# The density of states near the Fermi level and net spin moment per atom of crystals that contain selenium

Using CP2K at the LDA level, we have calculated the density of states near the Fermi level and net spin moment per atom of 9 crystals that contain selenium, and the table below sets them side by side. The crystal structures used here had been relaxed beforehand with PBE+D3(BJ).

\begin{tabular}{lrrr}
\hline
crystal & structure & DOS within 0.2 eV of the Fermi level (states/eV per atom) & net moment per atom (μB) \\
\hline
Fe2TeSe & P4/nmm & 0.76 & 1.1 \\
LaVSe4 & P2/m & 0.70 & 0.3 \\
V2Se2S & P-3m1 & 0.65 & 0.8 \\
LaVTe2Se2 & P-6m2 & 0.59 & 0.3 \\
VBiSe4 & P-6m2 & 0.58 & 0.2 \\
ZrVSe2S2 & Pm & 0.54 & 0.2 \\
VSe2 & P6\_3/mmc & 0.53 & 0.3 \\
VSbSe4 & P-6m2 & 0.48 & 0.1 \\
VSnSeS3 & P3m1 & 0.28 & 0.2 \\
\hline
\end{tabular}

- Of the crystals in the table, Fe2TeSe has the highest density of states near the Fermi level, 0.76 states/eV per atom, and VSnSeS3 the lowest, 0.28 states/eV per atom.
- On the whole, crystals with a higher density of states near the Fermi level also tend to have a larger net spin moment per atom, although the trend is not without exceptions.
- Looking closely, VBiSe4 and VSe2 do not fit the pattern. The density of states near the Fermi level is 0.58 states/eV per atom for VBiSe4 and 0.53 states/eV per atom for VSe2, while the net spin moment per atom is 0.2 μB for VBiSe4 and 0.3 μB for VSe2, so the net spin moment per atom of VBiSe4 is smaller.